The following table presents the Fermi velocity, shear modulus and elastic constant C11 of 7 crystals of two elements, as calculated with rVV10 using VASP 6.6.1.

| crystal | structure | mean Fermi velocity (×10⁵ m/s) | shear modulus (GPa) | C11 (GPa) |
|---|---|---|---|---|
| La3In | Cu3Au type | 2.7 | 18.4 | 57.2 |
| InAg3 | Cu3Au type | 11.7 | 19.4 | 89.8 |
| NiSi2 | fluorite | 7.1 | 43.0 | 166.2 |
| ZrC | rock salt | 5.5 | 157.6 | 445.4 |
| TiC | rock salt | 5.6 | 174.3 | 500.2 |
| VC | rock salt | 4.4 | 201.9 | 609.2 |
| TaC | rock salt | 9.3 | 205.3 | 684.6 |

The Fermi velocity ranges from 2.7 ×10⁵ m/s for La3In to 11.7 ×10⁵ m/s for InAg3. Within this table, the Fermi velocity and the elastic constant C11 show no clear relation to each other.